# Computed elastic constant C11 and elastic constant C13 of crystals of space group R3m

Using MACE and MACE-MPA-0, we determined the elastic constant C11 and elastic constant C13 of 10 crystals of space group R3m. The table summarizes these results.

```
crystal,C11 (GPa),C13 (GPa)
AlIn3SbN3,139,76.25
MgCu4S5,96,46.27
Ga7As3P4,134,41.83
YAsO3,132,47.60
ScTlTeSe,63,21.63
ZnS,115,38.14
Y2Pt2SbAs,155,75.93
BaHfSe2,49,42.37
NiCu2Ag,210,75.13
AlInO3,274,116.67
```

The extremes of the elastic constant C11 were 274 GPa for AlInO3 and 49 GPa for BaHfSe2. A higher elastic constant C11 was, as a rule, accompanied by a higher elastic constant C13. The comparison of Ga7As3P4 with MgCu4S5 ran counter to this: an elastic constant C11 of 134 GPa against 96 GPa came with an elastic constant C13 of 41.83 GPa against 46.27 GPa, so the elastic constant C13 of Ga7As3P4 was lower.